**Results for point defects in crystals that contain cadmium: distance to the site's neighbours and change in volume per atom**

This table gives calculated values of the distance to the site's neighbours and change in volume per atom for 7 point defects in crystals that contain cadmium. All calculations were carried out with PBE in Quantum ESPRESSO.

```
crystal     crystal structure                      defect  mean distance to neighbours (Å)  change in volume (%)
MnCd3S4                 I-42m  In-doped, cell of 32 atoms                             2.62                 0.714
CdHgTeSe                  R3m  Au-doped, cell of 28 atoms                             2.70                -1.280
ZnCdSe2                   R3m  Cu-doped, cell of 28 atoms                             2.46                -0.879
Mg2Zn3CdO6               P3m1   H-doped, cell of 36 atoms                             2.16                 1.099
Cd3Hg4Te7                 R3m                     14.3% P                             2.64                -4.724
Cd3HgTe4                  R3m  Se-doped, cell of 32 atoms                             2.74                -1.165
Zn2CdSeS2                  Cm                       25% P                             2.44                -0.055
```

- If the crystals are compared in pairs, the one with the larger change in volume per atom usually has the smaller distance to the site's neighbours.
- Compare Se-doped Cd3HgTe4 with Cd3Hg4Te7 with 14.3% P: Se-doped Cd3HgTe4 has the larger change in volume per atom (-1.165 % against -4.724 %) but the larger distance to the site's neighbours (2.74 Å against 2.64 Å).
- H-doped Mg2Zn3CdO6 has the largest change in volume per atom in the table, at 1.099 %, whereas the smallest change in volume per atom belongs to Cd3Hg4Te7 with 14.3% P, at -4.724 %.
- The mean change in volume per atom is -2.390 % among the 3 crystals that contain tellurium and 0.220 % among the remainder.